Crystals of three elements: formation energy, elastic constant C33 and elastic constant C12

Listed below are 13 crystals of three elements. For each, the formation energy, elastic constant C33 and elastic constant C12 were obtained by calculation with SevenNet-l3i5+D3(BJ) in SevenNet.

| crystal | formation energy (eV/atom) | C33 (GPa) | C12 (GPa) |
|---|---|---|---|
| LaLuO3 (P3m1) | -3.566 | 150 | 150.4 |
| ZrZnO3 (R3c) | -2.538 | 201 | 136.6 |
| Sr2I3Br (P3m1) | -2.091 | 13 | 10.3 |
| Li8GeO6 (R-3) | -1.998 | 198 | 68.8 |
| Li2BiCl5 (I4/m) | -1.484 | 77 | 7.7 |
| Hf2Se3S (P-3m1) | -1.428 | 46 | 30.1 |
| Cd3Br4F2 (I4/mmm) | -1.278 | 90 | 22.8 |
| GaInS3 (R32) | -0.626 | 124 | 83.9 |
| Al2AsP (R3m) | -0.517 | 148 | 67.4 |
| GaInSe2 (P6_3mc) | -0.494 | 42 | 34.6 |
| Zn2PI (R3m) | -0.401 | 64 | 41.3 |
| CuAgI2 (P3m1) | -0.307 | 64 | 30.8 |
| Zn3In2Te6 (P3m1) | -0.297 | 70 | 32.5 |

The elastic constant C33 and the elastic constant C12 tend to rise together across the table. A counterexample is provided by Li2BiCl5 and GaInSe2. The elastic constant C33 is 77 GPa for Li2BiCl5 and 42 GPa for GaInSe2, so that of Li2BiCl5 is higher. The elastic constant C12 is 7.7 GPa for Li2BiCl5 and 34.6 GPa for GaInSe2, so that of Li2BiCl5 is lower.

The tendency is also violated by Cd3Br4F2 relative to Zn2PI. With 90 GPa, the elastic constant C33 of Cd3Br4F2 is higher than the 64 GPa of Zn2PI, whereas the elastic constant C12 of Cd3Br4F2 is lower, at 22.8 GPa against 41.3 GPa. The highest elastic constant C12 in the table belongs to LaLuO3, with 150.4 GPa, and the lowest to Li2BiCl5, with 7.7 GPa.